### Calculated volume per atom and density of crystals that contain platinum

The table below gives calculated values of the volume per atom and density for 10 crystals that contain platinum. All calculations used r2SCAN-L as implemented in VASP.

| crystal | structure | volume per atom (Å³) | density (g/cm³) |
|---|---|---|---|
| AuPt3 | Cmmm | 16.22 | 20.02 |
| Pt3Rh | Cmmm | 15.29 | 18.69 |
| PdPt3 | Cmmm | 15.55 | 18.47 |
| FePt | P4/mmm | 14.03 | 14.85 |
| NbPt | R-3m | 16.65 | 14.36 |
| NbPt | CsCl type | 17.12 | 13.97 |
| Cu3AgPt2 | P3m1 | 14.23 | 13.39 |
| Cu3Pt | I4/mmm | 12.83 | 12.48 |
| Cd2Pt | antifluorite | 22.31 | 10.42 |
| Al3NiCuPt | P4mm | 13.13 | 8.40 |

Of all entries, AuPt3 has the highest density (20.02 g/cm³) and Al3NiCuPt the lowest (8.40 g/cm³). The volume per atom and the density do not appear to be related in any systematic way here. Dividing the mean atomic mass by the volume per atom gives the density. When these are expressed in u and Å³, a factor of 1.6605 converts the result to g/cm³.